Crystals that contain strontium and their basal-plane Drude plasma energy and maximum zone-centre phonon frequency without LO shift

The table lists 6 crystals that contain strontium. For each crystal it gives the basal-plane Drude plasma energy and maximum zone-centre phonon frequency without LO shift. All values were calculated with PBEsol in VASP.

```
crystal   structure  basal-plane Drude plasma energy (eV)  max. phonon at Γ, no LO shift (cm⁻¹)
SrAg5        P6/mmm                                  5.51                                 197.7
SrGe4        I4/mmm                                  7.59                                 188.2
SrLiO2       P4/mmm                                  4.52                                 535.8
SrGa2Pt3     P6/mmm                                  3.15                                 243.0
SrGa3Pt        I4mm                                  5.89                                 206.9
SrCu5        P6/mmm                                  4.97                                 257.6
```

Crystals with a higher basal-plane Drude plasma energy mostly have a lower maximum zone-centre phonon frequency without LO shift. This is a tendency, not a strict rule. An exception: SrLiO2 has a basal-plane Drude plasma energy of 4.52 eV, above the 3.15 eV of SrGa2Pt3. Its maximum zone-centre phonon frequency without LO shift, 535.8 cm⁻¹, is higher than the 243.0 cm⁻¹ of SrGa2Pt3. The highest maximum zone-centre phonon frequency without LO shift belongs to SrLiO2, with 535.8 cm⁻¹. The lowest belongs to SrGe4, with 188.2 cm⁻¹.